This table covers 13 point defects in crystals that contain sulfur and gives maximum shift of a host atom and outward shift of the neighbours for each. The values come from Stillinger-Weber calculations run in LAMMPS 22 Jul 2025.

| crystal | crystal structure | defect | max. shift of a host atom (Å) | mean outward shift of neighbours (Å) |
|---|---|---|---|---|
| ZnHgTeS | P3m1 | Te vacancy, cell of 35 atoms | 2.767 | −0.76 |
| CdZnS2 | P3m1 | Cd vacancy (site 2 of 3), cell of 35 atoms | 0.487 | −0.46 |
| ZnCd4Te3S2 | R3m | Cd vacancy (next to 1 S and 3 Te), cell of 29 atoms | 0.443 | −0.31 |
| Zn3Hg2Se3S2 | R3m | Hg vacancy (next to 1 S and 3 Se), cell of 29 atoms | 0.436 | −0.31 |
| Zn5Cd2Se2S5 | R3m | Zn vacancy (site 1 of 5), cell of 41 atoms | 0.344 | −0.33 |
| Zn2Cd2TeS3 | Pmm2 | Zn vacancy (next to 2 S and 2 Te), cell of 31 atoms | 0.312 | −0.10 |
| Zn3Cd3Se2S4 | P3m1 | Se vacancy (next to 3 Cd and 1 Zn), cell of 35 atoms | 0.295 | −0.20 |
| Zn4TeSe2S | Pm | Te-on-Se antisite (site 1 of 2), cell of 32 atoms | 0.135 | 0.13 |
| Zn2Cd5Se6S | R3m | Cd-on-Zn antisite (site 2 of 2), cell of 42 atoms | 0.133 | 0.11 |
| Cd3Hg3Te3Se2S | Cm | Te-on-Se antisite, cell of 36 atoms | 0.124 | 0.12 |
| Zn4Te2SeS | P-42m | S-on-Se antisite, cell of 32 atoms | 0.077 | −0.08 |
| Cd2HgTeS2 | P3m1 | Cd vacancy (next to 3 S and 1 Te), cell of 23 atoms | 0.067 | 0.04 |
| Zn4CdSeS4 | R3m | S vacancy (site 1 of 4), cell of 29 atoms | 0.066 | 0.04 |

No crystal in the table exceeds the Te-on-Se antisite in Zn4TeSe2S in outward shift of the neighbours, at 0.13 Å. None falls below the Te vacancy in ZnHgTeS, at −0.76 Å. Crystals with a larger outward shift of the neighbours tend to have a smaller maximum shift of a host atom. One exception is the Te-on-Se antisite in Zn4TeSe2S. Its outward shift of the neighbours is larger than that of the Cd vacancy in Cd2HgTeS2, 0.13 Å against 0.04 Å. Yet its maximum shift of a host atom is larger, 0.135 Å against 0.067 Å. Of the crystals, 8 contain selenium. Their mean outward shift of the neighbours is −0.07 Å, against −0.32 Å for the others.